### Table: net spin moment per atom and Fermi velocity for crystals of three elements

The table below lists the net spin moment per atom and Fermi velocity of 10 crystals of three elements, which I calculated with PBE+D3(BJ) in VASP.

```
crystal	net moment per atom (μB)	mean Fermi velocity (×10⁵ m/s)
VPBr (P3m1)	0.333	1.6
VSbCl (P3m1)	0.370	1.9
CoSO (P3m1)	0.068	1.9
VAsBr (P3m1)	0.237	2.2
VTeSe (R3m)	0.265	2.3
Fe2PBr (P4mm)	1.113	2.5
MgCuO2 (P-6m2)	0.079	3.0
Fe2AsCl (P4mm)	1.159	3.0
VAuO2 (R-3m)	0.253	3.1
VTeSe (P3m1)	0.272	3.1
```

I can make out no clear relation between Fermi velocity and net spin moment per atom in this table. The mean Fermi velocity is 2.1 ×10⁵ m/s for the 3 crystals that contain bromine and 2.6 ×10⁵ m/s for all others.